**Crystals that contain cobalt: net spin moment per atom, volume per atom and density**

Here I have collected net spin moment per atom, volume per atom and density for 15 crystals that contain cobalt. All values were calculated with PBEsol, using VASP 6.6.1.

\begin{tabular}{lrrrr}
\hline
crystal & structure & net moment per atom (μB) & volume per atom (Å³) & density (g/cm³) \\
\hline
FeCo3Ni4B4 & Amm2 & 0.3 & 8.5 & 8.4 \\
Mn5Co3 & I4/mmm & 0.1 & 10.3 & 9.1 \\
FeCo5 & P2/m & 1.7 & 10.5 & 9.2 \\
AlCoNi6 & P4/mmm & 0.6 & 10.7 & 8.5 \\
Mn2FeCo3P3 & Amm2 & 0.9 & 10.7 & 7.5 \\
MnCoNi2 & R3m & 1.5 & 11.0 & 8.7 \\
Co2Ni5Pt & P4/mmm & 0.9 & 11.0 & 11.4 \\
Ta2CoO6 & P4\_2/mnm & 0.3 & 11.3 & 8.4 \\
Co3Pd & P-6m2 & 1.3 & 11.6 & 10.1 \\
Co6Pd2SiGe3 & P3m1 & 0.1 & 12.0 & 9.4 \\
Al3CoAgPt & P4mm & 0.1 & 13.8 & 8.9 \\
CoAg & Cmmm & 0.8 & 13.9 & 10.0 \\
CoMo3 & Immm & 0.3 & 14.2 & 10.1 \\
Co3Cu3Bi2 & Amm2 & 0.5 & 14.7 & 11.1 \\
Hf2MnCo & Heusler & 0.0 & 14.9 & 13.1 \\
\hline
\end{tabular}

In most pairs of crystals, the one with the larger volume per atom also has the higher density. For Ta2CoO6 and FeCo5 the order is different: Ta2CoO6 has the larger volume per atom (11.3 Å³ versus 10.5 Å³), while its density (8.4 g/cm³) is lower than that of FeCo5 (9.2 g/cm³).

Al3CoAgPt likewise does not follow the pattern when set beside Co2Ni5Pt. With 13.8 Å³ against 11.0 Å³, its volume per atom is larger, while its density is lower: 8.9 g/cm³ for Al3CoAgPt and 11.4 g/cm³ for Co2Ni5Pt. For reference: density equals mean atomic mass over volume per atom. If the mass is in u and the volume in Å³, a factor of 1.6605 converts the result to g/cm³.